Crystals of space group Immm: minimum optical phonon frequency, shear modulus, bulk modulus and volume per atom

This table lists minimum optical phonon frequency, shear modulus, bulk modulus and volume per atom for 9 crystals of space group Immm, all calculated with PBEsol in VASP.

| crystal | min. optical phonon at Γ (cm⁻¹) | shear modulus (GPa) | bulk modulus (GPa) | volume per atom (Å³) |
|---|---|---|---|---|
| YGa2N3 | -253.37 | 79.72 | 190 | 11.20 |
| SnPb2Se2S | -87.99 | 31.33 | 56 | 26.84 |
| ZrNb2CN2 | 79.61 | 153.76 | 291 | 11.29 |
| Hf2TiC3 | 161.34 | 185.22 | 255 | 11.50 |
| VAu2 | 117.21 | 48.99 | 172 | 15.89 |
| WB4 | 315.25 | 259.12 | 302 | 8.47 |
| NaLi2F3 | -79.45 | 37.31 | 62 | 9.60 |
| KNi2Sb2P2 | 60.58 | 24.48 | 71 | 22.07 |
| K3Na2Cl5 | 50.90 | 11.21 | 21 | 27.08 |

The range of volume per atom runs from 8.47 Å³ for WB4 up to 27.08 Å³ for K3Na2Cl5. Crystals with a larger volume per atom mostly have a lower shear modulus. One exception is Hf2TiC3 against NaLi2F3: Hf2TiC3 has the larger volume per atom (11.50 Å³ versus 9.60 Å³), but its shear modulus is higher, 185.22 GPa versus 37.31 GPa.

Keep in mind what a negative entry means here. It is an imaginary phonon frequency, and it signals that the crystal is not stable in the form we computed.